The band gaps shown here for 8 crystals of two elements are calculated values. GPAW was used, with PBE+D3 as the method. The calculations were done on structures that had previously been relaxed with r2SCAN+D3(BJ). The mean atomic mass is derived from the formula of each crystal rather than calculated.

```
crystal  structure  band gap (eV)  mean atomic mass (u)
BiSe         P-3m1           0.00                143.98
SiC           Cmmm           0.00                 20.05
As2Se3      P2_1/c           1.28                 77.35
SnS2        P6_3mc           1.29                 60.94
AuBr      P4_2/ncm           1.57                138.44
PbF4        I4/mmm           2.10                 56.64
SnCl4         P2/c           2.44                 52.10
CdCl2         R-3m           3.50                 61.10
```

No clear relation between mean atomic mass and band gap is seen in this table. For SnS2 and CdCl2, almost equal values of mean atomic mass are found, 60.94 u and 61.10 u, while the band gap differs clearly: 1.29 eV against 3.50 eV.